The table below lists the minimum direct gaps of 11 crystals that contain selenium, which we calculate with rev-vdW-DF2 in VASP. We use crystal structures that were relaxed beforehand with PBE+D3(BJ). We take the mean atomic mass directly from the formula rather than from the calculations.

```
crystal           minimum direct gap (eV)  mean atomic mass (u)
Mo2SeS3 (Cm)                         1.46                    61
MoSeS (P6_3mc)                       1.60                    69
MoSeS (P-3m1)                        1.59                    69
GeAsSe (Pnna)                        1.25                    76
W2SeS3 (Pmn2_1)                      1.32                    90
WSeS (Cm)                            1.38                    98
ReSeS (P-1)                          1.19                    99
WMoSe4 (Pmmn)                        1.06                    99
Bi2Se3 (Pnma)                        0.88                   131
Ta3SeI7 (P6_3mc)                     0.57                   137
HgPbTeSe (R3m)                       0.86                   154
```

The minimum direct gap ranges from 0.57 eV for Ta3SeI7 to 1.60 eV for MoSeS (P6_3mc). Where the mean atomic mass is higher, the minimum direct gap is mostly smaller. Compared with GeAsSe, WSeS has a higher mean atomic mass, 98 u against 76 u, but a minimum direct gap that is larger, 1.38 eV against 1.25 eV.